Below, 7 crystals that contain oxygen are listed together with their Debye temperature and minimum optical phonon frequency. All values were obtained from calculations with MACE-MPA-0 in MACE.

| crystal | elastic Debye temperature (K) | min. optical phonon at Γ (cm⁻¹) |
|---|---|---|
| Hf3NbO8 (Cmmm) | 498 | −181.7 |
| BaSr2Hf3O9 (P-3m1) | 484 | −111.6 |
| KLaZrO4 (P4/nmm) | 386 | 36.4 |
| KBa2BrO6 (Fm-3m) | 350 | 28.9 |
| MgHgC2O6 (R-3) | 343 | 101.5 |
| Na5In3O4 (Cmmm) | 332 | −94.5 |
| Li3Cu5O4 (C2) | 268 | 67.2 |

Crystals with a higher minimum optical phonon frequency tend to have a lower Debye temperature. One departure is seen for KLaZrO4, whose minimum optical phonon frequency of 36.4 cm⁻¹ is higher than the −94.5 cm⁻¹ of Na5In3O4, while its Debye temperature of 386 K is higher than the 332 K of Na5In3O4.

By convention, imaginary phonon frequencies are given as negative numbers in the table. A structure with such frequencies is not stable in the form considered.